Computed band gaps for a set of crystals of space group R3 that contain sulfur

The following table holds the band gaps of 13 crystals of space group R3 that contain sulfur. The values come from calculations in VASP with r2SCAN. Structural relaxation was done in advance, with PBEsol. The mean atomic mass is taken from the formula, not calculated.

```
crystal	band gap (eV)	mean atomic mass (u)
Pt3Te4S2	0.000	129
Pt3Te3SeS2	0.000	123
Pt3TeSe3S2	0.000	113
Pt3Se4S2	0.000	107
Au6AsPS6	1.689	106
Ta3MoS6	0.000	83
LuAlGa2S6	1.719	53
AlGaIn2S6	1.571	52
Li2TaVS6	0.496	44
FeCo2NiS6	0.000	42
Ti2GaCuS6	0.407	42
ScAlGa2S6	1.896	40
Al3GaS6	2.317	34
```

For Pt3Se4S2 and Au6AsPS6, the mean atomic mass nearly coincides (107 u, 106 u), while the band gap separates them (0.000 eV, 1.689 eV). In most cases, a higher mean atomic mass goes with a smaller band gap. The tendency does not hold for Au6AsPS6 compared with FeCo2NiS6. Although the mean atomic mass of Au6AsPS6 is higher, at 106 u against 42 u, its band gap of 1.689 eV is larger than the 0.000 eV of FeCo2NiS6. For the 4 crystals that contain aluminium, the mean band gap is 1.876 eV. The remaining entries average 0.288 eV.